Calculated band gaps across crystals that contain arsenic

Using GPAW with r2SCAN, we calculated the band gaps of 10 crystals that contain arsenic, and the results are collected in the table. Geometries come from an earlier relaxation with PBEsol. The mean atomic mass needs no calculation beyond the formula itself.

| crystal | structure | band gap (eV) | mean atomic mass (u) |
|---|---|---|---|
| FeAgAs | P4/nmm | 0.0 | 79.5 |
| Ga3In3As5P | Cm | 0.2 | 79.9 |
| LaAs | rock salt | 0.0 | 106.9 |
| TaAsO4 | Cmmm | 1.0 | 53.3 |
| Al2Ga2Sb3As | P-4m2 | 0.8 | 79.2 |
| Ca2AsCl | P3m1 | 2.1 | 47.6 |
| Al4Sb3As | P-43m | 1.2 | 68.5 |
| SrAs2O6 | P-31m | 4.2 | 37.1 |
| Ga5SbAs4 | Imm2 | 0.5 | 77.0 |
| Ga3AlAs4 | P-43m | 1.4 | 67.0 |

In general, a higher mean atomic mass goes with a smaller band gap in this table. Ga3In3As5P and FeAgAs run against this tendency: Ga3In3As5P has the higher mean atomic mass of the two (79.9 u against 79.5 u), yet its band gap is larger (0.2 eV against 0.0 eV).